# Calculated volume per atom and minimum direct gap of crystals that contain nitrogen

This table covers 14 crystals that contain nitrogen. For each crystal it gives the volume per atom and minimum direct gap. The values come from calculations with PBE in VASP.

```
crystal           volume per atom (Å³)  minimum direct gap (eV)
TiSi5N8 (I-4)                     10.3                    2.662
Sc5GaN6 (P-6m2)                   13.2                    1.388
Sc4BN5 (C2/m)                     10.6                    0.959
Ga3In2N5 (R-3m)                   11.1                    0.698
GeSnN2 (Ima2)                     14.4                    1.539
Ti3N2O3 (Cm)                      11.6                    1.718
YN (rock salt)                    14.7                    0.602
Sc2AlGaB2N6 (Cm)                  10.5                    2.275
AlIn3N4 (Pm)                      14.6                    0.293
Si2Ge3PbN8 (Pm)                   12.8                    1.199
YAl3In4N8 (Cm)                    14.1                    0.884
LaYN2 (C2/m)                      16.7                    0.205
Hf5SiN8 (F-43m)                   12.5                    1.178
Sc5Al2N7 (R-3m)                   10.7                    1.294
```

The volume per atom ranges from 10.3 Å³ for TiSi5N8 to 16.7 Å³ for LaYN2. As a rule, a larger volume per atom goes with a smaller minimum direct gap in this table. The tendency does not hold for GeSnN2 and Ga3In2N5. The volume per atom of GeSnN2 is 14.4 Å³, that of Ga3In2N5 is 11.1 Å³. The minimum direct gap of GeSnN2 is 1.539 eV, that of Ga3In2N5 is 0.698 eV, so it is larger for GeSnN2.